Below are calculated values of the formation energy, minimum optical phonon frequency and maximum zone-centre phonon frequency without LO shift for 10 crystals of space group Pm that contain phosphorus. The method is PET-OMAD-S, and the program is UPET 0.3.1.

```
crystal     formation energy (eV/atom)  min. optical phonon at Γ (cm⁻¹)  max. phonon at Γ, no LO shift (cm⁻¹)
Al2Ga2PN3                      -0.7093                           114.50                                 733.1
In4B2AsP5                      -0.0124                            44.31                                 653.3
Si4GeSnP8                       0.0784                          -145.85                                 531.4
TaNbP2                         -0.4339                            18.41                                 422.9
Al2In4AsP5                     -0.3063                            47.58                                 415.3
AlGaIn6P8                      -0.2478                            44.68                                 406.7
AlGa3As3P                      -0.3614                            66.45                                 406.2
Cd3Pd3P2                       -0.2761                            57.63                                 363.9
Ga5InAs4P2                     -0.3017                            48.77                                 347.5
Zr4As5P3                       -0.9699                            93.14                                 341.6
```

The minimum optical phonon frequency and the formation energy tend to move in opposite directions. Where the minimum optical phonon frequency is higher, the formation energy is mostly lower. The tendency fails for Cd3Pd3P2 and TaNbP2. Of the two, Cd3Pd3P2 has the higher minimum optical phonon frequency, with 57.63 cm⁻¹ against 18.41 cm⁻¹. But the formation energy of Cd3Pd3P2 is higher: -0.2761 eV/atom against -0.4339 eV/atom. The table gives imaginary frequencies as negative values. Where one appears, the structure is not stable in the form shown. A calculated crystal is not necessarily one that can be made. These calculations do not decide this. Some of the crystals here are known only on paper.